Crystals that contain silicon, calculated elastic constant C44, mean nearest-neighbour distance and elastic constant C33

Set: 14 crystals that contain silicon. Quantities: elastic constant C44, mean nearest-neighbour distance and elastic constant C33. Source: PBEsol calculations in CP2K 2026.2. Mean atomic mass is a property of the formula, not an output of the calculations.

```
crystal  structure  C44 (GPa)  mean atomic mass (u)  mean nearest-neighbour distance (Å)  C33 (GPa)
Si3Sn        P-4m2      55.52                  50.7                                2.451        118
Si5Ge         P3m1      53.75                  35.5                                2.368        182
NiRuSi4     P4/mmm      68.25                  45.4                                2.363        226
NiIrSi4     P4/mmm      76.41                  60.5                                2.375        244
Si3Ge        P-4m2      70.01                  39.2                                2.381        142
W2SiGe       P-6m2     199.35                 117.1                                2.523        399
SiGe          P3m1      41.16                  50.4                                2.401        178
SiGe2         P3m1      46.77                  57.8                                2.432        156
MoSi2       P6_222     149.37                  50.7                                2.557        449
MoSiC2        P3m1      76.71                  37.0                                1.929        467
SiPb3         P3m1       6.34                 162.4                                2.806         50
SiO2        rutile     233.93                  20.0                                1.773        685
Si5C          P3m1      56.43                  25.4                                2.130        263
SiGe3        P-4m2      61.30                  61.5                                2.445        120
```

The elastic constant C44 spans from 6.34 GPa for SiPb3 to 233.93 GPa for SiO2. In most cases, where the elastic constant C44 is higher, the elastic constant C33 is higher. The trend fails for Si3Sn against SiGe. Elastic constant C44: 55.52 GPa and 41.16 GPa. Elastic constant C33: 118 GPa and 178 GPa. The elastic constant C33 of Si3Sn is lower despite the higher elastic constant C44.